**Maximum zone-centre phonon frequency without LO shift, Grüneisen parameter and Young's modulus across crystals of space group Pa-3**

For 15 crystals of space group Pa-3 we calculated the maximum zone-centre phonon frequency without LO shift, Grüneisen parameter and Young's modulus with PBEsol in VASP 6.6.1, and the table collects those values.

| crystal | max. phonon at Γ, no LO shift (cm⁻¹) | Grüneisen parameter at 300 K | Young's modulus (GPa) |
|---|---|---|---|
| PtBi2 | 145 | 1.852 | 82 |
| CuS2 | 507 | 1.627 | 106 |
| NiSe2 | 222 | 1.681 | 126 |
| RhTe2 | 202 | 1.582 | 147 |
| NiAs2 | 279 | 1.555 | 163 |
| RuTe2 | 235 | 1.522 | 209 |
| OsTe2 | 208 | 1.524 | 237 |
| RuSe2 | 283 | 1.532 | 254 |
| NiP2 | 475 | 1.312 | 256 |
| SnO2 | 630 | 1.165 | 271 |
| OsSe2 | 276 | 1.550 | 285 |
| PtP2 | 496 | 1.311 | 310 |
| OsS2 | 467 | 1.532 | 364 |
| GeO2 | 685 | 1.499 | 384 |
| SiO2 | 807 | 1.453 | 555 |

For maximum zone-centre phonon frequency without LO shift, the two ends are SiO2 at 807 cm⁻¹ and PtBi2 at 145 cm⁻¹. A crystal with a higher Young's modulus here usually also has a higher maximum zone-centre phonon frequency without LO shift, though it isn't a strict rule. Against the trend, OsSe2 has a higher Young's modulus than CuS2, 285 GPa against 106 GPa, and a maximum zone-centre phonon frequency without LO shift that is lower, 276 cm⁻¹ against 507 cm⁻¹. The 3 crystals that contain oxygen have a mean maximum zone-centre phonon frequency without LO shift of 707 cm⁻¹, and the rest have one of 316 cm⁻¹.